## Formation energy, density, minimum direct gap and volume per atom of crystals of four elements

This section reports the formation energy, density, minimum direct gap and volume per atom of 6 crystals of four elements. The values were computed at the PBEsol level using VASP 6.6.1.

```
crystal     structure  formation energy (eV/atom)  density (g/cm³)  minimum direct gap (eV)  volume per atom (Å³)
GaCuSiO4         C2/m                     -1.7550              5.2                    0.212                 10.18
Ge4SnTe4Se        R3m                     -0.1608              6.3                    0.418                 26.22
Ba3NbAlO7        I4mm                     -2.9471              6.2                    0.594                 14.43
ZnCd4Se2S3       Imm2                     -0.6144              5.1                    0.682                 24.81
Zn4TeSeS2       P-4m2                     -0.6319              5.0                    0.962                 22.05
Zr2HfTiO8       P-42m                     -3.4743              7.0                    3.408                 10.68
```

Where the volume per atom is larger, the formation energy is mostly higher too. Ba3NbAlO7 and GaCuSiO4 run against this tendency. Ba3NbAlO7 has the larger volume per atom (14.43 Å³ against 10.18 Å³), yet its formation energy is lower (-2.9471 eV/atom against -1.7550 eV/atom). The mean volume per atom is 24.36 Å³ for the 3 crystals that contain selenium. It is 11.76 Å³ for all other crystals in the table.